## Computed density and volume per atom for crystals that contain oxygen

We calculated the density and volume per atom of 12 crystals that contain oxygen with PET-MAD-S 1.6, using UPET, and collect the results here. Unlike the other columns, the mean atomic mass is taken from the formula rather than calculated.

```
crystal             density (g/cm³)  volume per atom (Å³)  mean atomic mass (u)
Si3SnO8 (P3m1)                2.368                 19.34                    28
Al2AsPO8 (I-4)                2.501                 15.92                    24
K2InBO4 (F-43m)               3.520                 15.79                    33
SrSb2O6 (P-31m)               5.402                 14.59                    47
Ba2YCu3O7 (Pmmm)              6.429                 13.24                    51
Li2NbAgO4 (P-6m2)             4.447                 13.01                    35
Sr2TiNbO6 (P4/mmm)            5.433                 12.59                    41
Zr2GeSnO8 (Cmm2)              5.920                 11.73                    42
InCuH2O2 (P-4m2)              5.345                 11.00                    35
ScTaSiGeO8 (I-4m2)            5.825                 10.80                    38
MgSiO3 (C2/c)                 3.098                 10.76                    20
W2SiGeO8 (Cmm2)               8.449                  9.77                    50
```

On the whole, a higher mean atomic mass goes with a higher density, but not in every case. One exception is Si3SnO8, with a mean atomic mass of 28 u and a density of 2.368 g/cm³, compared with MgSiO3, with a mean atomic mass of 20 u and a density of 3.098 g/cm³. Its mean atomic mass is higher, but its density is lower. The atoms of Si3SnO8 are heavier, yet it is the less dense of the two. The reason is that they take up more room: 19.34 Å³ per atom against 10.76 Å³ for MgSiO3. The mean density is 6.731 g/cm³ for the 3 crystals that contain germanium and 4.283 g/cm³ for all others.